The table lists the maximum zone-centre phonon frequency without LO shift and density of 7 crystals of four elements, calculated with MACE-MPA-0 in MACE.

| crystal | max. phonon at Γ, no LO shift (cm⁻¹) | density (g/cm³) |
|---|---|---|
| Ti2V2SiGe (P4mm) | 363.4 | 5.6 |
| LuAl2GaO6 (Cm) | 775.8 | 5.9 |
| Al4NiRhMo2 (R-3m) | 352.1 | 6.9 |
| TiNi4SnO8 (F-43m) | 648.5 | 5.7 |
| In3Au2PdSn6 (Cm) | 148.3 | 8.2 |
| InBAsP (Pmn2_1) | 460.6 | 4.9 |
| Ti12TlSnPb2 (P-6m2) | 190.7 | 7.4 |

At 8.2 g/cm³, the density of In3Au2PdSn6 is the highest in the set, and at 4.9 g/cm³, that of InBAsP is the lowest. Crystals with a higher density mostly have a lower maximum zone-centre phonon frequency without LO shift. LuAl2GaO6 and Ti2V2SiGe run against this tendency: LuAl2GaO6 has the higher density (5.9 g/cm³ against 5.6 g/cm³), yet its maximum zone-centre phonon frequency without LO shift is higher, 775.8 cm⁻¹ against 363.4 cm⁻¹. With almost equal densities of 5.6 g/cm³ and 5.7 g/cm³, the crystals Ti2V2SiGe and TiNi4SnO8 still differ in maximum zone-centre phonon frequency without LO shift, at 363.4 cm⁻¹ and 648.5 cm⁻¹. For the rest of the table the mean density is 5.8 g/cm³, compared with 7.1 g/cm³ for the 3 crystals that contain tin.